# Mean nearest-neighbour distance, minimum direct gap, density and effective hole mass calculated for crystals that contain vanadium

Calculated values of the mean nearest-neighbour distance, minimum direct gap, density and effective hole mass for 12 crystals that contain vanadium are summarized below. The calculations used r2SCAN as implemented in GPAW 26.7.0.

| crystal | structure | mean nearest-neighbour distance (Å) | minimum direct gap (eV) | density (g/cm³) | hole mass (mₑ) |
|---|---|---|---|---|---|
| Na3VSe4 | I-43m | 2.56 | 0.876 | 3.66 | 0.6 |
| YVNi2Sn2 | R3m | 2.48 | 0.842 | 7.25 | 1.1 |
| YVSe4 | I4_1/amd | 2.37 | 0.649 | 4.54 | 0.9 |
| LuVSe4 | I4_1/amd | 2.36 | 0.615 | 5.60 | 0.9 |
| VCu3Se2S2 | Cmm2 | 2.27 | 1.414 | 4.64 | 0.6 |
| VCu3SeS3 | R3m | 2.25 | 1.464 | 4.29 | 0.7 |
| YVS4 | I4_1/amd | 2.25 | 0.942 | 3.08 | 1.2 |
| LuVS4 | I4_1/amd | 2.24 | 0.909 | 4.24 | 1.1 |
| TaVO5 | Pmm2 | 1.79 | 1.548 | 5.70 | 2.5 |
| V2MoO8 | Cmm2 | 1.72 | 1.586 | 3.74 | 1.9 |
| VIn2PO8 | Amm2 | 1.70 | 3.740 | 4.74 | 1.7 |
| VBO4 | I-4 | 1.50 | 3.321 | 2.53 | 2.6 |

As a rule, though not without exceptions, the crystals with the larger mean nearest-neighbour distances show the smaller effective hole masses. An example that departs from the trend is YVNi2Sn2. Its mean nearest-neighbour distance of 2.48 Å lies above the 2.25 Å of VCu3SeS3, yet its effective hole mass is larger: 1.1 mₑ against 0.7 mₑ.